## Crystals of space group R-3m: net spin moment per atom and lattice parameter a

This covers 6 crystals of space group R-3m. The net spin moment per atom and lattice parameter a in the table were all obtained from RPBE calculations in SIESTA.

```
crystal	net moment per atom (μB)	a (Å)
CoO	0.00	2.8856
CoNiO2	0.25	2.9525
CoAg2O2	0.04	2.9221
MnO	0.00	3.2137
NiAg2O2	0.15	2.9697
NiO	0.00	3.0052
```

I don't see any clear relation between the net spin moment per atom and the lattice parameter a in this table. The 3 crystals that contain nickel have a mean net spin moment per atom of 0.13 μB. The rest come to 0.01 μB.